Crystals of space group Pm that contain germanium, calculated Debye temperature, Poisson's ratio, bulk modulus and formation energy

This table covers 15 crystals of space group Pm that contain germanium. Listed are Debye temperature, Poisson's ratio, bulk modulus and formation energy, calculated at the MACE-MPA-0 level with MACE.

<table>
<tr><th>crystal</th><th>elastic Debye temperature (K)</th><th>Poisson's ratio</th><th>bulk modulus (GPa)</th><th>formation energy (eV/atom)</th></tr>
<tr><td>Co3Pd3Si2Ge</td><td>371.40</td><td>0.350</td><td>180.79</td><td>-0.3853</td></tr>
<tr><td>NiPd2PtGe4</td><td>281.32</td><td>0.340</td><td>123.42</td><td>-0.4157</td></tr>
<tr><td>NiPt3Si2Ge2</td><td>300.06</td><td>0.340</td><td>158.56</td><td>-0.5335</td></tr>
<tr><td>CoNi2AuGe4</td><td>288.63</td><td>0.334</td><td>112.13</td><td>-0.1638</td></tr>
<tr><td>CoNi2AgGe4</td><td>300.68</td><td>0.334</td><td>105.23</td><td>-0.1054</td></tr>
<tr><td>Ni3PtGe4</td><td>310.14</td><td>0.327</td><td>124.20</td><td>-0.3425</td></tr>
<tr><td>NiPd3Si2Ge2</td><td>346.84</td><td>0.320</td><td>128.92</td><td>-0.4502</td></tr>
<tr><td>Ni3PdSiGe3</td><td>363.91</td><td>0.319</td><td>129.31</td><td>-0.3651</td></tr>
<tr><td>Co6Ni2Si3Ge</td><td>504.03</td><td>0.317</td><td>215.50</td><td>-0.4056</td></tr>
<tr><td>Ni3PtSi3Ge</td><td>404.47</td><td>0.312</td><td>158.00</td><td>-0.4922</td></tr>
<tr><td>Ni3IrSiGe3</td><td>356.99</td><td>0.311</td><td>140.88</td><td>-0.3722</td></tr>
<tr><td>Ni3RuSi2Ge2</td><td>431.03</td><td>0.299</td><td>153.60</td><td>-0.4185</td></tr>
<tr><td>PtRu3Si3Ge</td><td>432.30</td><td>0.288</td><td>192.09</td><td>-0.5588</td></tr>
<tr><td>CoRu3Si2Ge2</td><td>469.17</td><td>0.273</td><td>182.09</td><td>-0.3974</td></tr>
<tr><td>ZrTi3Si3Ge</td><td>533.00</td><td>0.258</td><td>145.46</td><td>-0.7439</td></tr>
</table>

Poisson's ratio generally runs against Debye temperature: crystals whose Debye temperature is higher mostly have a lower Poisson's ratio. Co3Pd3Si2Ge and Ni3PtGe4 run against this tendency. Co3Pd3Si2Ge has the higher Debye temperature, 371.40 K against 310.14 K, yet its Poisson's ratio is higher: 0.350 against 0.327.

Poisson's ratio is highest for Co3Pd3Si2Ge (0.350) and lowest for ZrTi3Si3Ge (0.258). The 3 crystals that contain ruthenium have a mean Poisson's ratio of 0.287. The others average 0.322.